Below are the electron affinity, surface energy and band gap of 10 films with (010) faces, each calculated with PBEsol using Quantum ESPRESSO.

```
crystal	crystal structure	film	electron affinity (eV)	surface energy (J/m²)	band gap (eV)
Ca2Ge2Te3Se3(010)	Cm	4.8 Å	3.74	0.25	1.3
In6SbAs5(010)	Cm	13.1 Å	4.26	0.55	0.5
Si3Ge4C(010)	Cm	3.8 Å	4.48	0.74	0.5
Mg3Zn2O5(010)	Immm	8.5 Å	2.71	0.90	2.5
AlBPN(010)	Cm	7.7 Å	4.16	0.77	0.4
Al2GaInSb2P2(010)	Cm	8.3 Å	3.87	0.47	0.9
Ga2In2As3P(010)	Cm	4.1 Å	3.68	0.48	1.6
Ga2InSb2P(010)	Imm2	4.3 Å	4.29	0.49	0.2
NbAlO4(010)	P2_12_12	4.9 Å	3.97	1.10	2.6
ScAlInN3(010)	Imm2	4.5 Å	3.03	0.99	1.3
```

The electron affinity and the band gap tend to move in opposite directions in this table. Compare NbAlO4(010) with ScAlInN3(010): NbAlO4(010) has the larger electron affinity (3.97 eV versus 3.03 eV), but a band gap (2.6 eV) that is larger than that of ScAlInN3(010) (1.3 eV). The largest band gap in the table belongs to NbAlO4(010), at 2.6 eV, and the smallest to Ga2InSb2P(010), at 0.2 eV.